This table brings together 12 crystals that contain platinum and their density of states near the Fermi level and Fermi velocity. The numbers come from HSE06 calculations run in VASP. The crystal structures had been relaxed beforehand with r2SCAN. The mean atomic mass is fixed by the formula, so it is not a calculated result like the rest.

| crystal | structure | DOS within 0.2 eV of the Fermi level (states/eV per atom) | mean atomic mass (u) | mean Fermi velocity (×10⁵ m/s) |
|---|---|---|---|---|
| AgPt | CsCl type | 0.385 | 151 | 7.81 |
| AlPt3 | Cu3Au type | 0.511 | 153 | 5.24 |
| GaPt | CsCl type | 0.310 | 132 | 11.21 |
| PtS | zinc blende | 0.697 | 114 | 7.84 |
| PtRu | P4/mmm | 0.915 | 148 | 7.24 |
| PtS | rock salt | 0.374 | 114 | 13.61 |
| Pt2TeSe | P4/mmm | 0.372 | 149 | 14.21 |
| NbPt | Pmma | 0.568 | 144 | 6.16 |
| PtTe | NiAs type | 0.414 | 161 | 8.15 |
| TiPt | R-3m | 0.799 | 121 | 5.00 |
| TiPt | Pmma | 0.575 | 121 | 6.21 |
| TaPt | P4/mmm | 0.364 | 188 | 9.00 |

The density of states near the Fermi level ranges from 0.310 states/eV per atom for GaPt up to 0.915 states/eV per atom for PtRu. If you sort the crystals by Fermi velocity, the density of states near the Fermi level generally falls as you go, if not at every single step. PtS (zinc blende) goes against this: its Fermi velocity is higher than that of AlPt3 (7.84 ×10⁵ m/s against 5.24 ×10⁵ m/s), yet its density of states near the Fermi level is higher (0.697 states/eV per atom against 0.511 states/eV per atom).